**Calculated density of states near the Fermi level, bulk modulus and maximum zone-centre phonon frequency without LO shift of crystals that contain titanium**

Listed below are 16 crystals that contain titanium together with their density of states near the Fermi level, bulk modulus and maximum zone-centre phonon frequency without LO shift. These values were obtained from PBEsol calculations in the unnamed code. It should be kept in mind that the mean atomic mass follows from the composition and was not calculated.

| crystal | structure | mean atomic mass (u) | DOS within 0.2 eV of the Fermi level (states/eV per atom) | bulk modulus (GPa) | max. phonon at Γ, no LO shift (cm⁻¹) |
|---|---|---|---|---|---|
| Ti2TaC2N | P-3m1 | 52.45 | 0.3 | 300.0 | 671.19 |
| Hf2TiC2N | P-3m1 | 73.81 | 0.2 | 260.1 | 668.34 |
| ZrTiVN3 | I4mm | 38.68 | 0.5 | 279.2 | 662.62 |
| HfTiC2 | P4/mmm | 62.59 | 0.2 | 251.5 | 652.72 |
| ZrHf2TiN4 | I4/mmm | 69.01 | 0.4 | 280.5 | 551.13 |
| LiTi2 | P6_3/mmc | 34.22 | 1.5 | 74.2 | 474.41 |
| TiWSi4 | F222 | 57.34 | 0.3 | 187.8 | 453.31 |
| TiTaMoP3 | P3m1 | 69.61 | 0.4 | 193.4 | 412.19 |
| ZrTiSi | R3m | 55.73 | 0.5 | 106.0 | 399.51 |
| TiAlW2 | P4/mmm | 110.63 | 0.7 | 191.7 | 357.78 |
| TiTa2NbGe4 | I-4m2 | 99.15 | 0.7 | 152.1 | 278.07 |
| TiTaGe | I4/mmm | 100.48 | 0.6 | 158.5 | 275.34 |
| TiMo2 | CdI2 type | 79.92 | 1.0 | 215.7 | 255.09 |
| Ti4W5 | P-3m1 | 123.41 | 1.3 | 204.8 | 251.49 |
| TiAg3 | P6_3/mmc | 92.87 | 1.1 | 121.3 | 209.53 |
| TiPt3 | Cu3Au type | 158.28 | 0.4 | 266.7 | 177.05 |

A tendency is apparent: where the maximum zone-centre phonon frequency without LO shift is higher, the mean atomic mass is usually lower. The tendency is not followed by Hf2TiC2N and ZrTiSi. Here Hf2TiC2N has the higher maximum zone-centre phonon frequency without LO shift, 668.34 cm⁻¹ compared with 399.51 cm⁻¹, while its mean atomic mass of 73.81 u is higher than the value of 55.73 u for ZrTiSi. The comparison of TiAlW2 with TiMo2 also runs counter to the tendency, since TiAlW2 has a higher maximum zone-centre phonon frequency without LO shift than TiMo2, 357.78 cm⁻¹ against 255.09 cm⁻¹, but its mean atomic mass of 110.63 u is higher than the 79.92 u found for TiMo2. Of the crystals in the table, Ti2TaC2N has the highest maximum zone-centre phonon frequency without LO shift, at 671.19 cm⁻¹, and TiPt3 has the lowest, at 177.05 cm⁻¹. A mean maximum zone-centre phonon frequency without LO shift of 664.08 cm⁻¹ is obtained for the 3 crystals that contain carbon, against 365.96 cm⁻¹ for all others.